### The bulk modulus, maximum zone-centre phonon frequency without LO shift and Young's modulus of crystals that contain cobalt

Here the calculated bulk modulus, maximum zone-centre phonon frequency without LO shift and Young's modulus are shown for 11 crystals that contain cobalt. The values come from EAM calculations carried out in LAMMPS. Unlike the other columns, the mean atomic mass needs no calculation, since it is fixed by the formula alone.

| crystal | bulk modulus (GPa) | max. phonon at Γ, no LO shift (cm⁻¹) | Young's modulus (GPa) | mean atomic mass (u) |
|---|---|---|---|---|
| Fe4Co3Ni (Pmm2) | 147.20 | 296.4 | 108 | 57.36 |
| TiCoPtMo (F-43m) | 167.08 | 254.2 | 113 | 99.46 |
| FeCo2Pt (Pmmm) | 179.11 | 288.0 | 131 | 92.20 |
| CoCu3 (Cu3Au type) | 129.42 | 289.3 | 146 | 62.39 |
| FeCo2Pd3 (Pmm2) | 187.40 | 253.4 | 153 | 82.16 |
| FeCo7 (Pmm2) | 181.26 | 316.6 | 163 | 58.55 |
| FeCo9 (Amm2) | 182.23 | 317.4 | 164 | 58.62 |
| Co2Cu (P2/m) | 161.31 | 306.7 | 165 | 60.47 |
| Fe2CoPt5 (P4/mmm) | 250.07 | 227.3 | 194 | 143.25 |
| Fe9CoPdPt (Pm) | 196.85 | 315.1 | 210 | 71.92 |
| CoW15 (Pm-3m) | 287.27 | 240.6 | 378 | 176.03 |

The bulk modulus mostly follows the Young's modulus, so that a higher Young's modulus tends to come with a higher bulk modulus. One exception is Co2Cu compared with FeCo2Pd3: its Young's modulus is higher, 165 GPa against 153 GPa, but its bulk modulus of 161.31 GPa is lower than the 187.40 GPa of FeCo2Pd3. CoCu3 and TiCoPtMo also depart from the tendency: the Young's modulus is higher for CoCu3 (146 GPa) than for TiCoPtMo (113 GPa), whereas the bulk modulus is lower for CoCu3 (129.42 GPa) than for TiCoPtMo (167.08 GPa). Looking at the bulk modulus column, CoW15 comes out on top with 287.27 GPa and CoCu3 at the bottom with 129.42 GPa.